We worked through 8 crystals of 5 elements in VASP, computing the formation energy and band gap of each with PBEsol, and the results went into the table below.

| crystal | structure | formation energy (eV/atom) | band gap (eV) |
|---|---|---|---|
| BaSr4Ta2Nb2O15 | P3m1 | -3.10 | 3.1 |
| NaLiZrMoO6 | R3 | -2.49 | 2.4 |
| Zr2HfTiPb4O12 | Amm2 | -2.54 | 2.2 |
| Ga6In6SbAs2P9 | Pm | -0.24 | 0.3 |
| Y2Sc6AlGaN10 | P1 | -1.69 | 0.3 |
| Ta2Nb2Sb3As4P | Cm | -0.42 | 0.0 |
| YSc3In2P2N4 | C2/m | -0.95 | 0.0 |
| AlNi2Cu2IrMo2 | Pmmm | 0.03 | 0.0 |

As a tendency rather than a strict rule, the crystals with the larger band gaps had the lower formation energies. Ga6In6SbAs2P9 and YSc3In2P2N4 were among the cases that broke the trend. With 0.3 eV, Ga6In6SbAs2P9 had a band gap that was larger than the 0.0 eV of YSc3In2P2N4, and still its formation energy of -0.24 eV/atom was higher than the -0.95 eV/atom of YSc3In2P2N4.